Density and effective hole mass of crystals that contain zinc

For 13 crystals that contain zinc we calculated the density and effective hole mass with PBEsol, using VASP 6.6.1. The results are collected in the table below.

| crystal | structure | density (g/cm³) | hole mass (mₑ) |
|---|---|---|---|
| MgZnCd3Te5 | R3m | 5.40 | 0.19 |
| MgZnCd2Te4 | I-4 | 5.30 | 0.22 |
| Zn4CdSe4S | Imm2 | 5.26 | 0.26 |
| MgZn2HgSe2S2 | Ima2 | 5.18 | 0.27 |
| Zn6AsP2Br3 | P2 | 4.99 | 0.28 |
| ZnCd3S4 | Pm | 4.73 | 0.31 |
| ZnSnO2 | Cm | 5.61 | 0.35 |
| MgZn4CdS6 | C2 | 3.96 | 0.39 |
| TiZnSb2S6 | R3 | 4.31 | 0.57 |
| TiZnCdSe4 | I-4 | 5.11 | 0.76 |
| Mg4ZnSe2S3 | Imm2 | 2.99 | 0.84 |
| Mg6ZnS7 | R-3m | 3.02 | 0.86 |
| Mg3Zn2SnO6 | Cm | 4.49 | 1.95 |

The density broadly decreases as the effective hole mass increases across the table. The comparison of ZnSnO2 with Zn4CdSe4S runs counter to this trend. Although ZnSnO2 has the larger effective hole mass of the two (0.35 mₑ against 0.26 mₑ), its density is higher (5.61 g/cm³ against 5.26 g/cm³). Mg3Zn2SnO6 shows the largest effective hole mass (1.95 mₑ) and MgZnCd3Te5 the smallest (0.19 mₑ).